Computed effective electron mass, formation energy and mean nearest-neighbour distance of crystals that contain bromine

The following effective electron mass, formation energy and mean nearest-neighbour distance of 10 crystals that contain bromine were calculated with VASP at the r2SCAN level.

\begin{tabular}{lrrrr}
\hline
crystal & structure & electron mass (mₑ) & formation energy (eV/atom) & mean nearest-neighbour distance (Å) \\
\hline
Cs2Pb2I3Br3 & Pmc2\_1 & 0.673 & -1.473 & 3.23 \\
K3LaBr6 & Fm-3m & 0.467 & -2.121 & 3.19 \\
CsPbIBr2 & Pmn2\_1 & 0.697 & -1.519 & 3.18 \\
Cs2SnPbBr6 & Fm-3m & 0.188 & -1.532 & 3.17 \\
CsCdIBr2 & P4/mmm & 0.158 & -1.467 & 3.06 \\
Cs2AgBiBr6 & Fm-3m & 0.294 & -1.420 & 3.06 \\
Cs2SnBr2Cl4 & I4/mmm & 0.530 & -1.710 & 2.78 \\
CsRbPdBr6 & F-43m & 0.548 & -1.294 & 2.78 \\
Ag2PtI3Br & Amm2 & 0.374 & -0.276 & 2.69 \\
Ag4BrCl3 & P-43m & 0.302 & -0.555 & 2.61 \\
\hline
\end{tabular}

- The formation energy ranges from −2.121 eV/atom for K3LaBr6 to −0.276 eV/atom for Ag2PtI3Br.
- In general, the mean nearest-neighbour distance is smaller where the formation energy is higher.
- Compare Cs2Pb2I3Br3 with Cs2SnBr2Cl4: the formation energy is −1.473 eV/atom against −1.710 eV/atom, while the mean nearest-neighbour distance is 3.23 Å against 2.78 Å, so the mean nearest-neighbour distance of Cs2Pb2I3Br3 is larger despite its higher formation energy.
- Averaged over the 3 crystals that contain silver, the formation energy is −0.750 eV/atom, compared with −1.588 eV/atom for the rest.